Using PBE in Quantum ESPRESSO 7.5, the volume per atom and formation energy were calculated for 13 crystals of space group R3m, and these values make up the table below. The column for mean atomic mass follows from the formula alone and is therefore not a calculated result.

| crystal | volume per atom (Å³) | mean atomic mass (u) | formation energy (eV/atom) |
|---|---|---|---|
| TiMo2Si2C5 | 11.92 | 35.6 | 0.0687 |
| GaBSbP | 19.65 | 58.3 | -0.0453 |
| Hg6PbS7 | 28.17 | 116.8 | -0.1582 |
| Ga4SbAsP2 | 23.73 | 67.2 | -0.2851 |
| Zn5Te2S3 | 23.83 | 67.8 | -0.6152 |
| NaAuBrCl | 30.54 | 83.8 | -0.8383 |
| ScGaN2 | 13.23 | 35.7 | -0.9693 |
| MgSn4O5 | 19.49 | 57.9 | -1.2304 |
| Zn4GeO5 | 13.07 | 41.4 | -1.2369 |
| Sc4Al2InN7 | 10.85 | 31.9 | -1.3113 |
| Y2Sc2GaN5 | 12.42 | 40.7 | -1.3820 |
| HfTi3VN5 | 9.85 | 44.3 | -1.5587 |
| CaHfO2F2 | 12.55 | 48.1 | -3.5731 |

The mean atomic mass and the volume per atom appear to be linked, since a higher mean atomic mass generally comes with a larger volume per atom in this set. Not all crystals fit this pattern, as the case of HfTi3VN5 and ScGaN2 shows: the mean atomic mass of HfTi3VN5 is higher (44.3 u against 35.7 u), while its volume per atom is smaller (9.85 Å³ against 13.23 Å³). The volume per atom ranges from 9.85 Å³ for HfTi3VN5, which has the smallest volume per atom, up to 30.54 Å³ for NaAuBrCl, which has the largest volume per atom. The mean volume per atom of the other crystals is 20.33 Å³, while the 4 that contain nitrogen reach a mean of 11.59 Å³.